We calculated band gap and Debye temperature for 10 crystals of three elements with PBEsol, using Quantum ESPRESSO, and put the results in the table below. Just to be clear, the mean atomic mass comes from the formula, not from the calculations.

| crystal | structure | mean atomic mass (u) | band gap (eV) | elastic Debye temperature (K) |
|---|---|---|---|---|
| Li2AlRu | F-43m | 35.5 | 0.00 | 427 |
| WTeS | F-43m | 114.5 | 0.00 | 144 |
| TiNbN2 | P4/mmm | 42.2 | 0.00 | 766 |
| Cu4Br3Cl | P-43m | 66.2 | 0.45 | 185 |
| CsGeCl3 | R3m | 62.4 | 1.19 | 181 |
| Sr3BiAs | Pm-3m | 109.4 | 0.00 | 205 |
| ScPdP | half-Heusler | 60.8 | 0.62 | 354 |
| Cd2GeO4 | I-42d | 51.6 | 1.05 | 236 |
| Ca3Cd2Hg | P-3m1 | 90.9 | 0.00 | 221 |
| KLi3F4 | Pm-3m | 17.0 | 5.86 | 514 |

The highest Debye temperature in the table belongs to TiNbN2, at 766 K, and the lowest to WTeS, at 144 K. Mean atomic mass and Debye temperature mostly pull in opposite directions in this table. It doesn't hold for Sr3BiAs compared with CsGeCl3. Its mean atomic mass is higher (109.4 u against 62.4 u), yet its Debye temperature, at 205 K, is higher than that of CsGeCl3, at 181 K.

One thing to remember about PBEsol: its band gaps are usually on the small side compared with measurements.